### Calculated values of lattice parameter a and density of states near the Fermi level for a set of crystals of space group R3m that contain tellurium

Each row below is one of 8 crystals of space group R3m that contain tellurium, with its lattice parameter a and density of states near the Fermi level as calculated by VASP 6.6.1 using rVV10.

| crystal | a (Å) | DOS within 0.2 eV of the Fermi level (states/eV per atom) |
|---|---|---|
| CdSnTeSe | 4.3632 | 0.150 |
| Sc2GeTe4 | 4.1455 | 0.220 |
| Ga2GeTe4 | 4.1535 | 0.314 |
| AlInTe2Se | 4.0857 | 0.339 |
| HgSnTeSe | 4.3685 | 0.440 |
| GaInTe2Se | 4.1906 | 0.443 |
| TiHgSnTe4 | 4.2082 | 0.544 |
| NbTe2 | 3.7396 | 1.007 |

If you sort by lattice parameter a, HgSnTeSe comes out on top with 4.3685 Å, while NbTe2 sits at the bottom with 3.7396 Å. The density of states near the Fermi level does not follow the lattice parameter a in any obvious pattern within this set. The mean lattice parameter a is 4.3133 Å for the 3 crystals that contain tin and 4.0630 Å for all the others.